# Calculated surface energy relative to the bulk and H2 and minimum direct gap of films that contain silicon

Below are calculated values for 9 films that contain silicon. The table gives the surface energy relative to the bulk and H2 and minimum direct gap, computed with r2SCAN in VASP.

\begin{tabular}{lrrrr}
\hline
crystal & crystal structure & film & surface energy against bulk and H2 (J/m²) & minimum direct gap (eV) \\
\hline
SiGe3(11-20) & R3m & 9.9 Å, H-capped & 0.3 & 1.259 \\
Si3Sn(110) & C2/m & 3.9 Å, H-capped & 0.3 & 3.723 \\
SiGe2(100) & C2/m & 5.9 Å, H-capped & 0.2 & 1.747 \\
Si2Ge3Sn(100) & Pmn2\_1 & 8.1 Å, H-capped & 0.2 & 1.394 \\
SiSn(010) & Imm2 & 7.4 Å, H-capped & 0.2 & 1.193 \\
SiGe(10-10) & P6\_3mc & 10.2 Å, H-capped & 0.2 & 0.971 \\
Si2GeSn(11-20) & P3m1 & 8.2 Å, H-capped & 0.2 & 2.110 \\
Si4GeSn(010) & Imm2 & 6.0 Å, H-capped & 0.1 & 1.198 \\
SiC(10-10) & wurtzite & 5.4 Å, H-capped & 0.0 & 4.001 \\
\hline
\end{tabular}

The minimum direct gap ranges from 0.971 eV for SiGe(10-10) to 4.001 eV for SiC(10-10). Across these crystals, the surface energy relative to the bulk and H2 says little about the minimum direct gap. The 6 crystals that contain germanium have a mean minimum direct gap of 1.446 eV. The others have a mean of 2.972 eV.